Calculated mean nearest-neighbour distance and minimum direct gap for crystals of space group C2

This log entry collects the mean nearest-neighbour distance and minimum direct gap of 10 crystals of space group C2, calculated at the PBEsol level in VASP.

```json
[
  {"crystal": "KCuH2O2", "mean nearest-neighbour distance (Å)": 1.3976, "minimum direct gap (eV)": 2.41},
  {"crystal": "In2B3N5", "mean nearest-neighbour distance (Å)": 1.6138, "minimum direct gap (eV)": 2.43},
  {"crystal": "Sc3InB2N6", "mean nearest-neighbour distance (Å)": 1.7319, "minimum direct gap (eV)": 0.95},
  {"crystal": "V2AgBiO7", "mean nearest-neighbour distance (Å)": 1.8121, "minimum direct gap (eV)": 1.72},
  {"crystal": "Pb3As2O8", "mean nearest-neighbour distance (Å)": 1.8781, "minimum direct gap (eV)": 3.28},
  {"crystal": "TaNbAg2O6", "mean nearest-neighbour distance (Å)": 1.9816, "minimum direct gap (eV)": 1.47},
  {"crystal": "SiSe2", "mean nearest-neighbour distance (Å)": 2.2932, "minimum direct gap (eV)": 1.59},
  {"crystal": "Ga5As2P3", "mean nearest-neighbour distance (Å)": 2.3733, "minimum direct gap (eV)": 1.25},
  {"crystal": "Ga2Cu2Te3S", "mean nearest-neighbour distance (Å)": 2.3907, "minimum direct gap (eV)": 0.41},
  {"crystal": "In5As2P3", "mean nearest-neighbour distance (Å)": 2.5643, "minimum direct gap (eV)": 0.17}
]
```

As a rule, though with exceptions, the minimum direct gap is smaller in crystals whose mean nearest-neighbour distance is larger. Compared with Sc3InB2N6, SiSe2 has a larger mean nearest-neighbour distance, 2.2932 Å against 1.7319 Å, and nevertheless a larger minimum direct gap, 1.59 eV against 0.95 eV. Of all entries, In5As2P3 comes out with the largest mean nearest-neighbour distance (2.5643 Å) and KCuH2O2 with the smallest mean nearest-neighbour distance (1.3976 Å).

Not all of these crystals are known to be makeable, and calculations like these cannot tell. Some are paper crystals only.